Listed are 16 crystals of space group Cm with their Poisson's ratio and volume per atom, as calculated with Stillinger-Weber in LAMMPS. Calculations of this kind do not show whether all of these crystals can be made, and some exist only on paper.

| crystal | Poisson's ratio | volume per atom (Å³) |
|---|---|---|
| Zn2Cd2SeS3 | 0.2758 | 22.91 |
| ZnHgS2 | 0.3608 | 22.34 |
| Cd4TeS3 | 0.2503 | 26.93 |
| ZnCd6Te6Se | 0.2981 | 32.18 |
| ZnCdHgTe3 | 0.3268 | 31.90 |
| Zn5HgTe5S | 0.3393 | 27.57 |
| Hg3SeS2 | 0.3407 | 26.08 |
| Cd6Te3SeS2 | 0.2734 | 29.64 |
| ZnHg3Se4 | 0.3319 | 26.70 |
| Zn5CdTe2Se3S | 0.3071 | 24.99 |
| Zn3CdHg2Se3S3 | 0.3183 | 23.71 |
| Zn3CdHg4Te8 | 0.3351 | 31.60 |
| ZnCd9Hg2S12 | 0.2533 | 24.44 |
| Cd3HgTe2S2 | 0.2983 | 29.12 |
| ZnCd3HgS5 | 0.2799 | 23.81 |
| Zn4Hg4Se3S5 | 0.3340 | 23.53 |

Across the table, volume per atom does not follow Poisson's ratio in any evident way.